Values of formation energy and lattice parameter c were calculated for 6 crystals of space group Cmce that contain indium using PBE in VASP and are tabulated here.

| crystal | formation energy (eV/atom) | c (Å) |
|---|---|---|
| K2InNiP2 | -0.260 | 5.744 |
| Mn2AlIn2 | 0.034 | 6.755 |
| Pr2Mn2In | 0.076 | 8.303 |
| V2BeIn2 | 0.153 | 6.806 |
| Rb2MnInP2 | -0.255 | 5.973 |
| AlIn2Co2 | -0.062 | 6.543 |

- As a rule, the lattice parameter c rises as the formation energy rises, although individual crystals deviate.
- V2BeIn2 is an exception to this: its formation energy is higher than that of Pr2Mn2In (0.153 eV/atom against 0.076 eV/atom), yet its lattice parameter c is smaller (6.806 Å against 8.303 Å).
- The lattice parameter c ranges from 5.744 Å for K2InNiP2 to 8.303 Å for Pr2Mn2In.